# Crystals that contain oxygen compared by density, minimum direct gap and volume per atom

For 12 crystals that contain oxygen we have calculated the density, minimum direct gap and volume per atom with PBE, using Quantum ESPRESSO 7.5, and the results are collected in the following table.

| crystal | structure | density (g/cm³) | minimum direct gap (eV) | volume per atom (Å³) |
|---|---|---|---|---|
| HfTi2Pb3O9 | P-3m1 | 8.679 | 2.3 | 13.263 |
| Ti3Bi4O12 | I4/mmm | 7.937 | 2.2 | 12.899 |
| Ba2ZrSnO6 | Fm-3m | 6.492 | 3.8 | 14.850 |
| W3MoO12 | R-3 | 6.206 | 0.4 | 14.038 |
| ZnAlInO4 | R3m | 5.561 | 1.8 | 11.569 |
| Na2TiWO6 | R3 | 5.322 | 2.3 | 11.659 |
| SrCaZr2O6 | Cmmm | 4.872 | 3.4 | 13.843 |
| BaMgSe2O7 | Ama2 | 4.769 | 0.4 | 13.660 |
| CaZr2SnO6 | Pmm2 | 4.747 | 3.1 | 15.293 |
| SiO2 | fluorite | 4.142 | 2.1 | 8.028 |
| Ba3CaMg2B3O9F3 | R3 | 4.007 | 4.1 | 14.488 |
| Ca2ScNbO6 | P4/mmm | 3.983 | 1.5 | 13.092 |

Setting the density beside the volume per atom, we see no recognizable trend in the values of this table. Dividing the mean atomic mass by the volume per atom gives the density. In units of u and Å³ this ratio must be multiplied by 1.6605 to express the density in g/cm³.

For the 3 crystals that contain titanium, the mean density is 7.313 g/cm³, and for all the others it is 4.975 g/cm³. The density is highest for HfTi2Pb3O9, where it reaches 8.679 g/cm³, and lowest for Ca2ScNbO6, where it comes to 3.983 g/cm³.